The table below lists the calculated mean nearest-neighbour distance, density and Fermi velocity of 7 crystals that contain rhodium, obtained with r2SCAN+SOC in the unnamed plane-wave code. Only the mean atomic mass is not computed here. It is fixed by the formula of each crystal.

```
crystal,structure,mean nearest-neighbour distance (Å),density (g/cm³),mean atomic mass (u),mean Fermi velocity (×10⁵ m/s)
RhIrWMo,Pmmm,2.7450,16.252,144,7.11
PtRh3,I4/mmm,2.7108,14.831,126,3.89
TaRh3,Cu3Au type,2.7321,14.096,122,5.53
HfRh3,Cu3Au type,2.7682,13.484,122,4.53
NbRh3,Cu3Au type,2.7342,11.535,100,5.45
TiCuRhW,P4mm,2.6059,11.523,100,2.71
NbRh,NiAs type,2.6255,9.145,98,4.41
```

The mean nearest-neighbour distance spans from 2.6059 Å for TiCuRhW up to 2.7682 Å for HfRh3. There is a general trend for the Fermi velocity to be higher where the mean nearest-neighbour distance is larger. HfRh3 does not fit this tendency: its mean nearest-neighbour distance is larger than that of TaRh3 (2.7682 Å against 2.7321 Å), yet its Fermi velocity is lower (4.53 ×10⁵ m/s against 5.53 ×10⁵ m/s).